Results for sulfur-doped crystals that contain nitrogen: change in volume per atom and distance to the site's neighbours

Using VASP at the PBEsol level, the change in volume per atom and distance to the site's neighbours were computed for 12 sulfur-doped crystals that contain nitrogen, and the table below reports them.

```
crystal    crystal structure                                                              defect  change in volume (%)  mean distance to neighbours (Å)
YInN2                   R-3m                                           S-doped, cell of 28 atoms                 3.870                             2.60
Sc2InN3                 Immm  S-doped, +2.4% biaxial strain in the (001) plane, cell of 30 atoms                 1.867                             2.50
La2TiMoN4              P-6m2                                           S-doped, cell of 32 atoms                 2.781                             2.48
ZrHfCN                   R3m                                           S-doped, cell of 28 atoms                 3.182                             2.46
Zr3HfN4                Pm-3m                                           S-doped, cell of 64 atoms                 1.489                             2.44
HfN                rock salt                                           S-doped, cell of 32 atoms                 3.026                             2.43
Zr2HfTiN4               P2/m                                           S-doped, cell of 32 atoms                 3.085                             2.42
Al5GaP3N3                 Cm                                           S-doped, cell of 36 atoms                 4.353                             2.38
InAlN2                   R3m                                           S-doped, cell of 28 atoms                 4.431                             2.37
Sc3Te3N                P-62m                                           S-doped, cell of 28 atoms                 1.693                             2.37
WN                   WC type                                           S-doped, cell of 36 atoms                 2.441                             2.32
Ga4PN3                 P-43m                                           S-doped, cell of 32 atoms                −0.136                             2.29
```

Among all entries, S-doped InAlN2 shows the largest change in volume per atom and S-doped Ga4PN3 the smallest change in volume per atom, with values of 4.431 % and −0.136 % respectively. Sorting the table by change in volume per atom does not bring the distance to the site's neighbours into any recognisable order.